# Crystals of space group P-6m2 and their calculated density, volume per atom and formation energy

The following table presents calculated values of the density, volume per atom and formation energy for 18 crystals of space group P-6m2. The calculations were performed in the unnamed code with rVV10. It should be kept in mind that the mean atomic mass follows from the formula and is therefore not an outcome of the calculations.

<table>
<tr><th>crystal</th><th>density (g/cm³)</th><th>volume per atom (Å³)</th><th>mean atomic mass (u)</th><th>formation energy (eV/atom)</th></tr>
<tr><td>OsBrN</td><td>10.24</td><td>15.36</td><td>95</td><td>0.8565</td></tr>
<tr><td>B2AsN</td><td>3.29</td><td>13.95</td><td>28</td><td>0.6689</td></tr>
<tr><td>NiBN2</td><td>3.47</td><td>11.67</td><td>24</td><td>0.2717</td></tr>
<tr><td>ScB3N4</td><td>2.43</td><td>11.41</td><td>17</td><td>0.1513</td></tr>
<tr><td>MoBrN</td><td>6.74</td><td>15.59</td><td>63</td><td>0.1071</td></tr>
<tr><td>B2PN</td><td>2.17</td><td>12.73</td><td>17</td><td>0.0999</td></tr>
<tr><td>MoPBr</td><td>5.81</td><td>19.70</td><td>69</td><td>-0.0637</td></tr>
<tr><td>NbW2MoTe8</td><td>8.09</td><td>26.99</td><td>131</td><td>-0.1177</td></tr>
<tr><td>MoSn3Se8</td><td>6.03</td><td>24.89</td><td>90</td><td>-0.1352</td></tr>
<tr><td>MoSnSe4</td><td>6.14</td><td>23.91</td><td>88</td><td>-0.2249</td></tr>
<tr><td>GaHgSeS</td><td>5.71</td><td>27.74</td><td>95</td><td>-0.2286</td></tr>
<tr><td>CdHgS2</td><td>5.41</td><td>28.94</td><td>94</td><td>-0.2364</td></tr>
<tr><td>CdSnS2</td><td>3.93</td><td>31.22</td><td>74</td><td>-0.4089</td></tr>
<tr><td>Ga2TeSe</td><td>5.04</td><td>28.52</td><td>87</td><td>-0.4209</td></tr>
<tr><td>MgGeSe2</td><td>3.53</td><td>29.96</td><td>64</td><td>-0.5231</td></tr>
<tr><td>TiSnS4</td><td>3.83</td><td>21.31</td><td>49</td><td>-0.7190</td></tr>
<tr><td>CrWS4</td><td>5.69</td><td>17.70</td><td>61</td><td>-0.8168</td></tr>
<tr><td>Ti3MoSe8</td><td>5.38</td><td>22.39</td><td>73</td><td>-0.8545</td></tr>
</table>

In most cases, a larger volume per atom is accompanied by a higher mean atomic mass. Compared with OsBrN, MgGeSe2 has the larger volume per atom (29.96 Å³ against 15.36 Å³) and nevertheless the lower mean atomic mass (64 u against 95 u), contrary to the tendency.